### A table of band gap, density and volume per atom for crystals that contain lead

This table gives calculated values of band gap, density and volume per atom for 10 crystals that contain lead. The calculations were done with r2SCAN+rVV10 in VASP 6.6.1. Unlike the other columns, the mean atomic mass is simply worked out from the formula of each crystal.

```
crystal             band gap (eV)  density (g/cm³)  mean atomic mass (u)  volume per atom (Å³)
ScPbAsBr2 (P-6m2)             1.3            4.225                  97.4                38.272
Ge2SnPbTe5 (P3m1)             0.0            6.756                 123.2                30.289
PbTe (rock salt)              1.0            8.131                 167.4                34.188
GePb6C5 (P3m1)                0.0            9.312                 114.7                20.446
SnPbSeS (P-6m2)               0.5            5.101                 109.2                35.559
PbTe (CsCl type)              0.0            8.995                 167.4                30.903
RhPb (NiAs type)              0.0           12.579                 155.1                20.468
SnPbO2 (Pbcm)                 1.7            7.988                  89.5                18.600
PtPb (NiAs type)              0.0           15.111                 201.1                22.103
BaSn2PbO6 (P4/mmm)            2.0            8.239                  67.8                13.664
```

The mean atomic mass and the band gap tend to move in opposite directions in this table, although not without exception. Compared with GePb6C5, PbTe (rock salt) has the higher mean atomic mass (167.4 u against 114.7 u), yet its band gap of 1.0 eV is larger than the 0.0 eV of GePb6C5.